# Crystals of space group I4/mmm compared by density and mean nearest-neighbour distance

For 16 crystals of space group I4/mmm, the density and mean nearest-neighbour distance were calculated with PET-OMat-S, using UPET, and the results are collected in the following table. Of the quantities listed, only the mean atomic mass is independent of the calculations, since it is fixed by the formula.

```
crystal     density (g/cm³)  mean nearest-neighbour distance (Å)  mean atomic mass (u)
AgW4                 16.932                                2.727                   169
Cd                    8.048                                2.991                   112
BaIr2B2               9.874                                2.404                   109
BaAg2S2               5.981                                2.827                    83
Sn3SeS2               5.332                                2.910                    83
Ni4CuSn2Sb            8.105                                2.523                    82
Cs3RbCl4              3.602                                3.593                    78
SrGa4                 5.569                                2.775                    73
Ca2PbN2               5.819                                2.316                    63
Al6Ir                 5.308                                2.751                    51
YNi2GeB2              6.230                                2.175                    50
Sc2SeO2               4.427                                2.298                    40
Sc3InN4               5.325                                2.253                    38
Al6Ni                 3.457                                2.683                    32
K2MnF4                2.868                                2.266                    30
VO2                   1.848                                1.803                    28
```

A higher density is, for the most part, accompanied by a higher mean atomic mass. YNi2GeB2 departs from this tendency. Its density is higher than that of Sn3SeS2 (6.230 g/cm³ against 5.332 g/cm³), yet its mean atomic mass is lower (50 u against 83 u). The atoms of Sn3SeS2 take up more room than those of YNi2GeB2, at 25.9 Å³ per atom compared with 13.4 Å³. Because density equals the mean atomic mass divided by the volume per atom, this is sufficient to make Sn3SeS2 the less dense of the two, even though its atoms are heavier. The density ranges from 1.848 g/cm³ for VO2 to 16.932 g/cm³ for AgW4.